Listed below are 10 crystals that contain niobium with their bulk modulus, shear modulus, longitudinal speed of sound and Poisson's ratio. All values were calculated with PET-OMat-S, using UPET.

```
crystal     structure  bulk modulus (GPa)  shear modulus (GPa)  longitudinal speed of sound (km/s)  Poisson's ratio
Ta5Nb3N8         Amm2              340.94                178.7                                 6.8            0.277
Ta2Nb2CrN5      P-6m2              298.17                177.4                                 7.1            0.252
TaNb3P4            C2              188.94                110.2                                 6.7            0.256
TiNbCo4           R3m              194.68                104.9                                 6.3            0.272
TaNb2VN4          R3m              255.15                 80.0                                 6.2            0.358
Nb2GeS           Imm2              161.90                 78.3                                 6.1            0.292
Nb3W5             R32              231.33                 70.3                                 4.8            0.362
NbCoRuMo         Pmmm              229.69                 70.0                                 5.7            0.362
HfNbGa4          Pmmm              102.88                 51.9                                 4.4            0.284
NbNi2PtSi4         Pm              158.10                 48.6                                 5.5            0.360
```

A higher longitudinal speed of sound tends to go with a lower Poisson's ratio, though not in every case. NbCoRuMo and HfNbGa4 are an exception. The longitudinal speed of sound of NbCoRuMo, 5.7 km/s, exceeds that of HfNbGa4, 4.4 km/s, yet the Poisson's ratio of NbCoRuMo is higher: 0.362 against 0.284.